**Mean nearest-neighbour distance, maximum atomic spin moment and density of crystals that contain hafnium: calculated values**

The table lists the mean nearest-neighbour distance, maximum atomic spin moment and density of 8 crystals that contain hafnium, which I calculated with rev-vdW-DF2 in VASP.

```
crystal     structure  mean nearest-neighbour distance (Å)  max. spin moment of an atom (μB)  density (g/cm³)
HfCo        CsCl type                               2.7054                              0.44           12.932
HfReTe4          P3m1                               2.7944                              0.95            8.714
Zr2HfVTe8        P3m1                               2.8509                              1.46            6.972
HfCrTe2S2        P2/m                               2.5355                              2.60            6.546
Hf2VTe2S4        C2/m                               2.5460                              1.35            6.000
HfVSeS3          P3m1                               2.4815                              1.14            5.553
HfTiVTe2S4         Cm                               2.4874                              1.46            5.466
Zr2HfVS8         P3m1                               2.5147                              1.15            4.411
```

HfCo has the highest density in the table (12.932 g/cm³), and Zr2HfVS8 has the lowest density (4.411 g/cm³). Broadly, the density rises with the mean nearest-neighbour distance across the table, though not in every case. An exception to this tendency: Zr2HfVTe8 has a mean nearest-neighbour distance of 2.8509 Å, above the 2.7054 Å of HfCo, but its density (6.972 g/cm³) is lower than that of HfCo (12.932 g/cm³). I find a further exception in HfVSeS3 and Zr2HfVS8. For HfVSeS3 I get a mean nearest-neighbour distance of 2.4815 Å and a density of 5.553 g/cm³, whereas Zr2HfVS8, with the larger mean nearest-neighbour distance of 2.5147 Å, has a density of 4.411 g/cm³, which is lower.

Calculations of this kind leave open whether all of these crystals can be made. Some have only been proposed on paper.